For 11 iron-doped crystals the substitution energy, density of states near the Fermi level and maximum atomic spin moment were computed with HSE06, using the unnamed plane-wave code, and the results are listed below.

```
crystal  crystal structure                      defect  substitution energy (eV)  DOS within 0.4 eV of the Fermi level (states/eV per atom)  max. spin moment of an atom (μB)
Al2Pt         antifluorite  Fe-doped, cell of 48 atoms                      3.48                                                      0.336                               2.4
NbN                WC type  Fe-doped, cell of 36 atoms                      2.89                                                      0.073                               3.3
WSi2                I4/mmm  Fe-doped, cell of 27 atoms                      1.65                                                      0.073                               2.5
MoP                WC type  Fe-doped, cell of 36 atoms                      1.55                                                      0.299                               2.9
MnPd             CsCl type  Fe-doped, cell of 32 atoms                      0.98                                                      0.411                               4.5
Ni2Ge             P6_3/mmc  Fe-doped, cell of 36 atoms                      0.97                                                      0.382                               2.7
Cu3Sn             P6_3/mmc  Fe-doped, cell of 24 atoms                      0.81                                                      0.239                               3.6
TaAl3               I4/mmm  Fe-doped, cell of 36 atoms                      0.61                                                      0.164                               3.4
Ru                     hcp  Fe-doped, cell of 36 atoms                      0.33                                                      0.597                               3.4
Au5Sn                  R32  Fe-doped, cell of 24 atoms                      0.18                                                      0.225                               3.6
MnRu2Sb            Heusler  Fe-doped, cell of 32 atoms                     -0.15                                                      0.306                               4.2
```

At the top end of the substitution energy column sits Fe-doped Al2Pt with 3.48 eV. At the bottom end sits Fe-doped MnRu2Sb with -0.15 eV. If you compare maximum atomic spin moments and substitution energies, the crystals with the larger maximum atomic spin moments mostly have the lower substitution energies. The trend does not hold everywhere. Fe-doped MnPd has a larger maximum atomic spin moment than Fe-doped Ru (4.5 μB vs. 3.4 μB), and still its substitution energy (0.98 eV) is higher than that of Fe-doped Ru (0.33 eV).

Atoms are exchanged with the pure elements in these defect energies, and all defects are neutral.